### Crystals that contain palladium: mean nearest-neighbour distance, Young's modulus and Poisson's ratio

Here you find calculated mean nearest-neighbour distance, Young's modulus and Poisson's ratio for 10 crystals that contain palladium. The method is AM05, and the program is VASP.

\begin{tabular}{lrrr}
\hline
crystal & mean nearest-neighbour distance (Å) & Young's modulus (GPa) & Poisson's ratio \\
\hline
Au3Pd (Cu3Au type) & 2.8424 & 95.6 & 0.41 \\
AuPd (CsCl type) & 2.7335 & 110.0 & 0.40 \\
LiPd2Ge (Heusler) & 2.5936 & 89.8 & 0.39 \\
In2Pd (P4/mmm) & 2.8046 & 61.7 & 0.37 \\
CuPd (CsCl type) & 2.5634 & 146.0 & 0.37 \\
LiPd2Si (Heusler) & 2.5421 & 132.4 & 0.36 \\
TiPdGe (half-Heusler) & 2.5456 & 147.1 & 0.34 \\
HfPdGe (half-Heusler) & 2.6203 & 161.3 & 0.32 \\
ZrPdGe (half-Heusler) & 2.6355 & 157.1 & 0.32 \\
ThPdSn (half-Heusler) & 2.9052 & 118.8 & 0.32 \\
\hline
\end{tabular}

Crystals with a higher Young's modulus tend to have a lower Poisson's ratio. Take AuPd and In2Pd. The Young's modulus of AuPd is higher (110.0 GPa vs. 61.7 GPa), but its Poisson's ratio is higher (0.40 vs. 0.37). This goes against the trend. Going down a group gives this series: TiPdGe 147.1 GPa, ZrPdGe 157.1 GPa, HfPdGe 161.3 GPa. The Young's modulus grows with every step. Take the 4 crystals that contain germanium. On average, their Young's modulus is 138.8 GPa. The other crystals average 110.8 GPa.